The gap between filled and empty levels and maximum atomic spin moment shown here for 8 point defects in crystals that contain tin are calculated values. CP2K was used, with PBE as the method.

\begin{tabular}{lrrrr}
\hline
crystal & crystal structure & defect & gap between filled and empty levels (eV) & max. spin moment of an atom (μB) \\
\hline
Ge5SnN8 & R-3m & 20\% Ga & 0.0 & 0.2 \\
Si4Ge3Sn & Pm & Si interstitial, +0.75\% biaxial strain in the (100) plane, cell of 33 atoms & 0.0 & 0.0 \\
Mg2SiSnN4 & I-4 & Al-doped, cell of 32 atoms & 0.0 & 0.1 \\
TiSnO4 & I-4m2 & Ga-doped, cell of 30 atoms & 0.1 & 0.3 \\
CdSnCl6 & – & Cl-on-Sn antisite, sheet, cell of 32 atoms & 0.1 & 0.3 \\
TiSnPb2O6 & I4mm & 16.7\% F & 0.5 & 0.7 \\
SnSiO4 & Cmmm & P-doped, cell of 24 atoms & 0.6 & 0.8 \\
Si3SnO8 & C2/m & 12.5\% N & 1.1 & 1.0 \\
\hline
\end{tabular}

The 4 crystals that contain oxygen have a mean gap between filled and empty levels of 0.6 eV, the others one of 0.0 eV. When the crystals are compared by maximum atomic spin moment, those with the larger values are mostly found to have a larger gap between filled and empty levels too.